This table holds the density, Young's modulus and volume per atom of 7 crystals that contain titanium. All values were computed in UPET 0.3.1 at the PET-MAD-S 1.6+D3(BJ) level.

| crystal | structure | density (g/cm³) | Young's modulus (GPa) | volume per atom (Å³) |
|---|---|---|---|---|
| TiCdCl6 | C2 | 3.1 | 20.2 | 25.030 |
| HfTiBr8 | P2 | 4.7 | 19.7 | 30.864 |
| HfTiN2Cl2 | P2_1/m | 5.0 | 79.4 | 18.049 |
| TiSe5 | Cmcm | 5.1 | 35.4 | 24.193 |
| TiSnF8 | Cmmm | 4.2 | 98.3 | 12.513 |
| TiS3 | P2_1/m | 3.2 | 63.3 | 18.404 |
| TiSn3Se2S6 | Cm | 4.5 | 69.9 | 23.130 |

In most cases a crystal whose Young's modulus is higher than another's has a volume per atom that is smaller. Compare TiSn3Se2S6 and TiS3: the Young's modulus is 69.9 GPa for TiSn3Se2S6 and 63.3 GPa for TiS3, while the volume per atom is 23.130 Å³ and 18.404 Å³. So here the higher Young's modulus goes with the larger volume per atom. The Young's modulus ranges from 19.7 GPa for HfTiBr8 up to 98.3 GPa for TiSnF8.